Here we look at 12 crystals of three elements. Their Fermi velocity and maximum atomic spin moment were calculated with SCAN, using VASP 6.6.1, and are given in the table. The structures we used were relaxed beforehand with a different method, PBEsol.

```
crystal  structure  mean Fermi velocity (×10⁵ m/s)  max. spin moment of an atom (μB)
CoNiCu        P3m1                           3.652                             1.913
FeCo2Ni       P2/m                           3.662                             2.839
Fe2NiRu     P4/mmm                           2.082                             2.947
Fe2NiRu       P2/m                           2.961                             2.925
CoNiCu2       P4mm                           3.526                             1.901
Al2CoIr     P4/mmm                           6.485                             0.639
AlFeCo2    Heusler                           7.676                             2.861
Co2SiGe     P4/mmm                           5.066                             0.804
Co2AuSn     P4/mmm                           4.034                             1.507
CoNiCu        I4mm                           3.956                             1.926
Fe2PdRu     P4/mmm                           2.484                             3.295
Mn2FeCo     P4/mmm                           3.589                             2.972
```

Looking at the maximum atomic spin moment, the two ends are Fe2PdRu (3.295 μB) and Al2CoIr (0.639 μB). Crystals with a larger maximum atomic spin moment mostly have a lower Fermi velocity.

One case that goes against this is AlFeCo2 compared with CoNiCu2. With a maximum atomic spin moment of 2.861 μB against 1.901 μB, AlFeCo2 has the larger maximum atomic spin moment, but its Fermi velocity of 7.676 ×10⁵ m/s is higher than the 3.526 ×10⁵ m/s of CoNiCu2. We split the table into the 6 crystals that contain iron and the others. The mean maximum atomic spin moment is 2.973 μB for the first group and 1.448 μB for the second. FeCo2Ni and AlFeCo2 have nearly the same maximum atomic spin moment (2.839 μB and 2.861 μB), but their Fermi velocities are clearly different (3.662 ×10⁵ m/s and 7.676 ×10⁵ m/s).